# Crystals that contain aluminium compared by band gap and effective hole mass

For 8 crystals that contain aluminium, the following table gives the band gap and effective hole mass as calculated with revPBE in PySCF. All calculations start from crystal structures relaxed with PBEsol. The mean atomic mass is fixed by the formula, so it is not a calculated result like the rest.

```
crystal             band gap (eV)  mean atomic mass (u)  hole mass (mₑ)
InAlSb2 (P-4m2)               0.6                    96           0.094
AlAs (zinc blende)            1.6                    51           0.240
Al3As2P (P3m1)                1.6                    44           0.281
Al4SbAs2P (Pm)                1.0                    51           0.286
Al3AsP2 (Imm2)                1.6                    36           0.319
Al4As3P (Pm)                  1.8                    45           0.325
Al3Ga3AsP5 (P3m1)             1.4                    43           0.344
GaAl3N4 (P3m1)                3.4                    26           0.707
```

The effective hole mass ranges from 0.094 mₑ for InAlSb2 up to 0.707 mₑ for GaAl3N4. As a rule of thumb, the effective hole mass tends to be smaller where the mean atomic mass is higher. There are exceptions. Not all crystals follow this pattern. The mean atomic mass is higher for Al4SbAs2P (51 u) than for Al3As2P (44 u), whereas the effective hole mass of Al4SbAs2P (0.286 mₑ) is larger than that of Al3As2P (0.281 mₑ). In general, revPBE underestimates band gaps compared with measurements.